## Effective hole mass and minimum optical phonon frequency in a set of crystals that contain phosphorus

Calculations with r2SCAN, performed in the unnamed plane-wave code, provide the effective hole mass and minimum optical phonon frequency of the 10 crystals that contain phosphorus tabulated below.

```
crystal    structure  hole mass (mₑ)  min. optical phonon at Γ (cm⁻¹)
Cu3P       ReO3 type           0.746                             -108
Al5InP6         P3m1           0.413                               50
Ga5InP6         P3m1           0.339                               45
Al2InP3         P3m1           0.328                               69
Al4As3P         Amm2           0.286                               80
Al6Sb5P         Pmm2           0.285                               53
Al4SbAs2P        R3m           0.284                               53
GaP         wurtzite           0.284                               82
ZnGeP2         I-42d           0.209                              102
AlGaSbP         Pmm2           0.195                               83
```

As a rule, though not without exceptions, a higher minimum optical phonon frequency is accompanied by a smaller effective hole mass. A counterexample is provided by Al4As3P and Al4SbAs2P. The former has the higher minimum optical phonon frequency, 80 cm⁻¹ as opposed to 53 cm⁻¹, but the larger effective hole mass, 0.286 mₑ as opposed to 0.284 mₑ. Of all crystals listed, Cu3P shows the largest effective hole mass (0.746 mₑ). At the other end of the range stands AlGaSbP, with 0.195 mₑ. It should be understood that the negative values in the phonon table stand for imaginary frequencies, and that these indicate an instability of the structure in this form.